## Calculated linear thermal expansion coefficient at 300 K, Poisson's ratio, lattice parameter a and heat capacity at 300 K for crystals of the Cu3Au type that contain aluminium

Here we look at 7 crystals of the Cu3Au type that contain aluminium. The table shows their linear thermal expansion coefficient at 300 K, Poisson's ratio, lattice parameter a and heat capacity at 300 K. We calculated these values with PET-OMAD-S, using UPET.

```
crystal  linear thermal expansion at 300 K (×10⁻⁶/K)  Poisson's ratio   a (Å)  isobaric heat capacity at 300 K (J/(K·mol of atoms))
ZrAl3                                           14.4            0.247  4.0720                                                 23.06
ScAl3                                           15.0            0.200  4.0706                                                 22.83
LuAl3                                           25.5            0.168  4.1553                                                 24.24
Al3Rh                                           14.4            0.336  3.8464                                                 23.08
LiAl3                                           15.1            0.215  3.9993                                                 22.58
Al3In                                            2.4            0.382  4.2076                                                 23.83
TiAl3                                           10.6            0.249  3.9489                                                 22.46
```

Now compare the linear thermal expansion coefficient at 300 K with the Poisson's ratio. Crystals with a larger linear thermal expansion coefficient at 300 K mostly have a lower Poisson's ratio. This is a tendency, not a strict rule. Here is one exception. The linear thermal expansion coefficient at 300 K of Al3Rh is 14.4 ×10⁻⁶/K, and that of TiAl3 is 10.6 ×10⁻⁶/K. So Al3Rh has the larger linear thermal expansion coefficient at 300 K. But the Poisson's ratio of Al3Rh is higher: 0.336, compared with 0.249 for TiAl3.